Scope: 9 films that contain platinum. Quantities: mean nearest-neighbour distance and surface energy. All were calculated with SevenNet-l3i5 in SevenNet.

\begin{tabular}{lrrrr}
\hline
crystal & crystal structure & film & mean nearest-neighbour distance (Å) & surface energy (J/m²) \\
\hline
ThPt2Si2(100) & P4/nmm & 6.4 Å & 2.5693 & 1.26 \\
CoCuPt2(110) & Pmmm & 6.5 Å & 2.5812 & 1.67 \\
LiMgPtSn(110) & F-43m & 9.1 Å & 2.7282 & 0.62 \\
NiPt2(0001) & CdI2 type & 6.5 Å & 2.6082 & 1.06 \\
FeNi2Pt(11-20) & P-6m2 & 5.3 Å & 2.3744 & 1.93 \\
YPt2Ge2(110) & P4/nmm & 6.3 Å & 2.6048 & 0.90 \\
Ni5Pt(100) & Cmmm & 5.4 Å & 2.4756 & 2.23 \\
Ni3Pt(111) & Cu3Au type & 8.4 Å & 2.5255 & 1.90 \\
Fe4CoPt5(110) & P4/mmm & 3.8 Å & 2.3958 & 1.10 \\
\hline
\end{tabular}

- The trend is negative. Crystals whose surface energy is higher usually show a smaller mean nearest-neighbour distance.
- CoCuPt2(110) and Fe4CoPt5(110) do not fit. With 1.67 J/m² against 1.10 J/m², CoCuPt2(110) has the higher surface energy. Its mean nearest-neighbour distance, 2.5812 Å, is nonetheless larger than that of Fe4CoPt5(110), 2.3958 Å.
- Grouped by whether they contain nickel: mean surface energy is 1.78 J/m² for the 4 that do and 1.11 J/m² for those that do not.
- The surface energy ranges from 0.62 J/m² for LiMgPtSn(110) to 2.23 J/m² for Ni5Pt(100).